### Band gaps in a set of crystals that contain arsenic

This table presents the band gaps of 13 crystals that contain arsenic. The values were computed with HSE06@PBE using GPAW. Before the calculations, the structures were relaxed with PBEsol. Mean atomic masses are fixed by the chemical formula and therefore require no calculation.

```
crystal,structure,mean atomic mass (u),band gap (eV)
GaAlAs2,P2/m,61.6,0.6
NaSnAs,P6_3mc,72.2,0.7
Al2GaInSbAs5,Cm,73.5,0.7
Ga2BAs3,I-4m2,62.5,1.2
Ga4In2As3P3,Cm,68.9,1.3
IrAs2,P2_1/c,114.0,1.5
AlIn3AsP3,Cm,67.4,1.7
Al3Ga2InAs5P,Cm,61.7,1.8
Ga2AsP,I-42d,61.3,2.0
Al2GaAs2P,Cm,50.8,2.1
GaAl3As4,I-42m,56.3,2.1
Al3GaIn2As3P3,Cm,58.2,2.1
Zn4AsPH2O10,P1,29.4,4.8
```

Of all the entries, Zn4AsPH2O10 shows the largest band gap (4.8 eV) and GaAlAs2 the smallest (0.6 eV). A larger band gap is usually accompanied by a lower mean atomic mass in this table. Not every pair follows the trend. IrAs2, whose band gap is larger than that of GaAlAs2 (1.5 eV versus 0.6 eV), has a mean atomic mass of 114.0 u, which is higher than the 61.6 u found for GaAlAs2. Splitting the table into the 7 crystals that contain phosphorus and the remainder gives mean band gaps of 2.3 eV and 1.1 eV, respectively.